Values of bulk modulus and heat capacity at 300 K for crystals with the rock-salt structure

This table covers 14 crystals with the rock-salt structure. For each crystal it gives bulk modulus and heat capacity at 300 K, as calculated with LDA in Quantum ESPRESSO.

| crystal | bulk modulus (GPa) | isobaric heat capacity at 300 K (J/(K·mol of atoms)) |
|---|---|---|
| CaTe | 44.7 | 24.50 |
| NbC | 334.7 | 18.61 |
| ScS | 119.7 | 22.90 |
| PbTe | 49.3 | 25.35 |
| CdO | 163.2 | 22.67 |
| TiN | 320.9 | 18.35 |
| SrTe | 39.4 | 24.87 |
| CaS | 67.9 | 23.20 |
| MgS | 83.3 | 22.86 |
| SnSe | 60.1 | 25.30 |
| PbSe | 59.1 | 25.33 |
| BaTe | 35.5 | 25.01 |
| PbS | 65.2 | 24.95 |
| LiBr | 33.5 | 24.91 |

The table shows a tendency. As the heat capacity at 300 K grows, the bulk modulus mostly falls. The tendency fails for PbTe and LiBr. The heat capacity at 300 K is 25.35 J/(K·mol of atoms) for PbTe and 24.91 J/(K·mol of atoms) for LiBr. The bulk modulus is 49.3 GPa for PbTe and 33.5 GPa for LiBr, so that of PbTe is higher. SnSe and SrTe form another exception. SnSe has the higher heat capacity at 300 K of the two, at 25.30 J/(K·mol of atoms) against 24.87 J/(K·mol of atoms). Its bulk modulus, however, is higher than that of SrTe, at 60.1 GPa against 39.4 GPa. The bulk modulus ranges from 33.5 GPa for LiBr to 334.7 GPa for NbC.